Calculated ionisation energy, electron affinity and band gap of films with (11-20) faces

Every value in the table below is a calculated one: VASP 6.6.1 was used with SCAN to obtain the ionisation energy, electron affinity and band gap of 17 films with (11-20) faces. The structures themselves come from an earlier relaxation with r2SCAN, not from the method used for the properties.

```
crystal,crystal structure,film,ionisation energy (eV),electron affinity (eV),band gap (eV)
Cs2O(11-20),R-3m,10.3 Å,2.190,1.130,1.060
CsCrS2(11-20),R-3m,7.3 Å,3.247,2.373,0.874
NaLaO2(11-20),R-3m,5.4 Å,3.491,1.245,2.246
BaAgAs(11-20),P6_3/mmc,11.4 Å,3.518,3.330,0.188
Na2PtC2(11-20),P-3m1,9.1 Å,3.542,3.285,0.258
KSn2AsBr2(11-20),P-6m2,4.2 Å,4.604,3.196,1.408
GaInSb2(11-20),R3m,9.1 Å,4.692,3.994,0.699
Si4GeSn(11-20),P3m1,"6.1 Å, H-capped",4.976,3.289,1.688
InAlSb2(11-20),P3m1,8.9 Å,5.071,3.900,1.172
AlGa2Sb2As(11-20),P3m1,4.2 Å,5.241,3.728,1.513
Al3Ga2As5(11-20),R3m,8.0 Å,5.444,4.086,1.358
Cd2HgTe2Se(11-20),P3m1,4.5 Å,5.531,3.771,1.760
Ge(11-20),P6_3/mmc,"4.0 Å, H-capped",5.556,2.554,3.001
MgZn2Te3(11-20),P3m1,8.7 Å,5.628,3.251,2.378
Zn2TeS(11-20),R3m,6.1 Å,5.742,3.581,2.162
CdHgS2(11-20),R3m,6.2 Å,5.953,4.422,1.531
Al4GaAsP4(11-20),R3m,3.9 Å,6.159,3.693,2.466
```

The band gap is largest for Ge(11-20) (3.001 eV) and smallest for BaAgAs(11-20) (0.188 eV). As a rule, though not without exceptions, the crystals whose ionisation energy is higher also have a larger band gap.

Not every pair follows this pattern. Compare Al3Ga2As5(11-20) and NaLaO2(11-20): Al3Ga2As5(11-20) has the higher ionisation energy, 5.444 eV to 3.491 eV, and still its band gap, 1.358 eV, is smaller than the 2.246 eV of NaLaO2(11-20). The mean band gap is 2.100 eV for the 3 crystals that contain tellurium and 1.390 eV for all other crystals in the table.